## Summary of density, mean nearest-neighbour distance and formation energy for crystals that contain nitrogen

The following table contains calculated values of the density, mean nearest-neighbour distance and formation energy for 8 crystals that contain nitrogen. The calculations were performed in SevenNet with SevenNet-0+D3(BJ).

```
crystal     structure  density (g/cm³)  mean nearest-neighbour distance (Å)  formation energy (eV/atom)
InB6N7           Fmm2              3.2                               1.4820                       -0.93
ScInN2       I4_1/amd              6.5                               2.2482                       -1.00
TaNbN2             Pc             11.6                               2.2157                       -1.11
TaNbN2           Imm2             11.6                               2.2155                       -1.11
SiGeN2O          P2_1              3.7                               1.7012                       -1.20
Lu2InN3          Immm             10.8                               2.3415                       -1.37
Th2TeN2        I4/mmm              9.6                               2.5818                       -1.91
ZrNF     half-Heusler              5.9                               2.2512                       -2.29
```

The highest formation energy in the table belongs to InB6N7 (-0.93 eV/atom). The lowest belongs to ZrNF (-2.29 eV/atom). In general, crystals with a higher formation energy have a smaller mean nearest-neighbour distance, although the relation is not strict. One exception is ScInN2, compared with SiGeN2O. Although the formation energy of ScInN2 is higher (-1.00 eV/atom against -1.20 eV/atom), its mean nearest-neighbour distance (2.2482 Å) is larger than that of SiGeN2O (1.7012 Å). A mean formation energy of -1.10 eV/atom is obtained for the 3 crystals that contain indium, against -1.52 eV/atom for all others.